# Crystals of four elements: effective electron mass and maximum zone-centre phonon frequency without LO shift

We report the effective electron mass and maximum zone-centre phonon frequency without LO shift of 9 crystals of four elements. The values were obtained from r2SCAN calculations in the unnamed plane-wave code.

<table>
<tr><th>crystal</th><th>electron mass (mₑ)</th><th>max. phonon at Γ, no LO shift (cm⁻¹)</th></tr>
<tr><td>LaLu2YO6 (P4/mmm)</td><td>0.770</td><td>801</td></tr>
<tr><td>ScPb2SbO6 (Amm2)</td><td>0.517</td><td>727</td></tr>
<tr><td>MgAlInO4 (R3m)</td><td>0.329</td><td>724</td></tr>
<tr><td>Ba2HfTiO6 (P4/mmm)</td><td>0.729</td><td>707</td></tr>
<tr><td>MgZnSnO3 (P3m1)</td><td>0.385</td><td>572</td></tr>
<tr><td>BaCdSO (Cmcm)</td><td>0.260</td><td>563</td></tr>
<tr><td>AlGa2SbAs2 (Imm2)</td><td>0.071</td><td>362</td></tr>
<tr><td>Mg2GaAgSe4 (I-42m)</td><td>0.174</td><td>282</td></tr>
<tr><td>MgZnCd2Te4 (Amm2)</td><td>0.120</td><td>257</td></tr>
</table>

LaLu2YO6 shows the largest effective electron mass, 0.770 mₑ. At the other end, AlGa2SbAs2 has the smallest effective electron mass, 0.071 mₑ. A higher maximum zone-centre phonon frequency without LO shift generally goes with a larger effective electron mass, although not in every case. The tendency does not hold for ScPb2SbO6 and Ba2HfTiO6. Although ScPb2SbO6 has a higher maximum zone-centre phonon frequency without LO shift, 727 cm⁻¹ compared with 707 cm⁻¹, its effective electron mass of 0.517 mₑ is smaller than the 0.729 mₑ of Ba2HfTiO6. A mean effective electron mass of 0.498 mₑ is found for the 6 crystals that contain oxygen, while the other crystals average 0.122 mₑ.